### Computed maximum shift of a host atom, outward shift of the neighbours and defect formation energy of selected point defects in crystals that contain cadmium

The following values of the maximum shift of a host atom, outward shift of the neighbours and defect formation energy refer to 12 point defects in crystals that contain cadmium and were obtained from LDA calculations performed with VASP.

| crystal | crystal structure | defect | max. shift of a host atom (Å) | mean outward shift of neighbours (Å) | defect formation energy (eV) |
|---|---|---|---|---|---|
| CdHgSeS | R3m | Se vacancy, cell of 27 atoms | 0.735 | -0.392 | 1.45 |
| CdCu2O4 | I4_1/amd | Cu vacancy, cell of 27 atoms | 0.628 | 0.340 | 4.94 |
| Lu2CdS4 | spinel | Cd-on-S antisite, cell of 28 atoms | 0.490 | 0.232 | 4.54 |
| MgZn4CdO6 | R3 | Zn vacancy (site 1 of 2), cell of 23 atoms | 0.424 | 0.337 | 5.86 |
| Mg2Zn3CdS6 | P3m1 | Zn vacancy (site 3 of 3), cell of 35 atoms | 0.377 | -0.067 | 4.27 |
| Cd2TeS | P3m1 | Cd vacancy (next to 3 S and 1 Te), cell of 35 atoms | 0.372 | -0.082 | 2.33 |
| MgCdTe2 | P3m1 | Cd vacancy, cell of 35 atoms | 0.318 | -0.276 | 2.77 |
| ZnCdSeS | P3m1 | Zn vacancy, −1.5% biaxial strain in the (0001) plane, cell of 35 atoms | 0.309 | -0.090 | 2.67 |
| Cd2SnO4 | spinel | Sn vacancy, cell of 27 atoms | 0.264 | 0.258 | 10.27 |
| MgZn2CdO4 | P3m1 | Zn-on-Cd antisite, cell of 32 atoms | 0.234 | -0.174 | -1.21 |
| Li4Mg3Cd | R-3m | Mg vacancy (8-fold site), cell of 31 atoms | 0.169 | -0.149 | 0.75 |
| MgZnCdHgTe4 | I-4 | Cd-on-Mg antisite, cell of 32 atoms | 0.020 | 0.019 | 0.94 |

A tendency can be seen for the defect formation energy to be higher in those crystals whose outward shift of the neighbours is larger. The Cd-on-Mg antisite in MgZnCdHgTe4 and the Cd vacancy in MgCdTe2 illustrate that the relation is not strict: the Cd-on-Mg antisite in MgZnCdHgTe4 has the larger outward shift of the neighbours of the two (0.019 Å against -0.276 Å), yet the lower defect formation energy (0.94 eV against 2.77 eV). The same departure is seen for the Cu vacancy in CdCu2O4 relative to the Sn vacancy in Cd2SnO4: with 0.340 Å against 0.258 Å, the Cu vacancy in CdCu2O4 has the larger outward shift of the neighbours, and yet its defect formation energy (4.94 eV) is lower than that of the Sn vacancy in Cd2SnO4 (10.27 eV). Among the crystals listed, the Cu vacancy in CdCu2O4 has the largest outward shift of the neighbours, at 0.340 Å, and the Se vacancy in CdHgSeS the smallest, at -0.392 Å. Separating the 4 crystals that contain oxygen from the others gives mean outward shift of the neighbours values of 0.190 Å and -0.101 Å respectively. The defects are neutral, and their energies refer to atoms exchanged with the pure elements.